Crystals with the rock-salt structure that contain selenium: density and volume per atom

Table lists 9 crystals with the rock-salt structure that contain selenium with density and volume per atom, calculated with revTPSS in VASP. Mean atomic mass is not a calculated result. It follows from the formula.

| crystal | density (g/cm³) | mean atomic mass (u) | volume per atom (Å³) |
|---|---|---|---|
| CaSe | 3.770 | 59.5 | 26.22 |
| MgSe | 4.171 | 51.6 | 20.56 |
| BaSe | 4.920 | 108.2 | 36.50 |
| GeSe | 5.993 | 75.8 | 21.00 |
| SnSe | 6.111 | 98.8 | 26.86 |
| CdSe | 6.949 | 95.7 | 22.87 |
| CuSe | 7.279 | 71.3 | 16.26 |
| NiSe | 7.677 | 68.8 | 14.89 |
| PbSe | 8.199 | 143.1 | 28.98 |

Where the volume per atom is larger, the mean atomic mass is mostly higher too. Counterexample: volume per atom of CaSe is larger than that of GeSe (26.22 Å³, 21.00 Å³), yet the mean atomic mass of CaSe is lower (59.5 u, 75.8 u). The largest volume per atom belongs to BaSe (36.50 Å³) and the smallest to NiSe (14.89 Å³).